## Calculation of mean nearest-neighbour distance and density for crystals that contain silicon

Below, 12 crystals that contain silicon are listed together with their mean nearest-neighbour distance and density, which were obtained from r2SCAN+rVV10 calculations in VASP. It should be kept in mind that the mean atomic mass is given by the formula alone.

<table>
<tr><th>crystal</th><th>structure</th><th>mean nearest-neighbour distance (Å)</th><th>density (g/cm³)</th><th>mean atomic mass (u)</th></tr>
<tr><td>SiC7</td><td>P-43m</td><td>1.6286</td><td>3.40</td><td>14</td></tr>
<tr><td>Si3Ge4Sn</td><td>R3m</td><td>2.4206</td><td>4.46</td><td>62</td></tr>
<tr><td>ZrWSi2</td><td>Pmmm</td><td>2.6285</td><td>8.66</td><td>83</td></tr>
<tr><td>SiGe3</td><td>P-4m2</td><td>2.4174</td><td>4.64</td><td>61</td></tr>
<tr><td>MgSi2</td><td>rutile</td><td>2.2859</td><td>1.84</td><td>27</td></tr>
<tr><td>ZrFe2Si2</td><td>I4/mmm</td><td>2.3622</td><td>6.37</td><td>52</td></tr>
<tr><td>OsSi</td><td>P2_13</td><td>2.3760</td><td>13.48</td><td>109</td></tr>
<tr><td>HfNi2Si2</td><td>I4/mmm</td><td>2.3654</td><td>8.83</td><td>70</td></tr>
<tr><td>ZrSi</td><td>Cmmm</td><td>2.7272</td><td>5.46</td><td>60</td></tr>
<tr><td>Mg2TiSiO6</td><td>R3</td><td>1.8519</td><td>3.90</td><td>22</td></tr>
<tr><td>CoSiGe</td><td>half-Heusler</td><td>2.3523</td><td>6.61</td><td>53</td></tr>
<tr><td>SiGe3O8</td><td>Cmmm</td><td>1.8287</td><td>5.78</td><td>31</td></tr>
</table>

The smallest mean nearest-neighbour distance was calculated for SiC7 and the largest for ZrSi, with values of 1.6286 Å and 2.7272 Å respectively. Crystals with a larger mean nearest-neighbour distance tend to have a higher mean atomic mass as well. An exception is found in ZrSi and OsSi: the mean nearest-neighbour distance of ZrSi is larger (2.7272 Å against 2.3760 Å), yet its mean atomic mass is lower (60 u against 109 u).